Computed outward shift of the neighbours, defect formation energy and density of states near the Fermi level of some silicon vacancies in crystals that contain silicon

The table collects calculated outward shift of the neighbours, defect formation energy and density of states near the Fermi level for 6 silicon vacancies in crystals that contain silicon. The method was PBEsol, and the unnamed program.

| crystal | crystal structure | defect | mean outward shift of neighbours (Å) | defect formation energy (eV) | DOS within 0.4 eV of the Fermi level (states/eV per atom) |
|---|---|---|---|---|---|
| TiPdSi2 | Pmc2_1 | Si vacancy (next to 3 Pd, 2 Si and 4 Ti), cell of 31 atoms | -0.05 | 1.16 | 0.56 |
| Si6GeC5 | Cm | Si vacancy (site 4 of 6), cell of 35 atoms | 0.21 | 4.59 | 0.18 |
| NiPdSi2 | Pmn2_1 | Si vacancy (site 1 of 2), cell of 31 atoms | -0.01 | 1.57 | 0.27 |
| TiTaSi4 | F222 | Si vacancy (10-fold site), cell of 35 atoms | -0.03 | 2.54 | 0.33 |
| ZrSi2 | Cmcm | Si vacancy (next to 4 Si and 4 Zr), cell of 53 atoms | 0.01 | 1.71 | 0.23 |
| Nb2Si3C5 | Imm2 | Si vacancy (site 1 of 2), cell of 29 atoms | 0.33 | 3.27 | 0.29 |

- Of all the crystals listed, the Si vacancy in Nb2Si3C5 has the largest outward shift of the neighbours (0.33 Å) and the Si vacancy in TiPdSi2 the smallest (-0.05 Å).
- There is a tendency for outward shift of the neighbours and defect formation energy to go together: a larger outward shift of the neighbours generally comes with a higher defect formation energy.
- Not every pair fits, however. For the Si vacancy in NiPdSi2 and the Si vacancy in TiTaSi4 the outward shift of the neighbours is -0.01 Å and -0.03 Å, and the defect formation energy is 1.57 eV and 2.54 eV, so the larger outward shift of the neighbours here goes with the lower defect formation energy.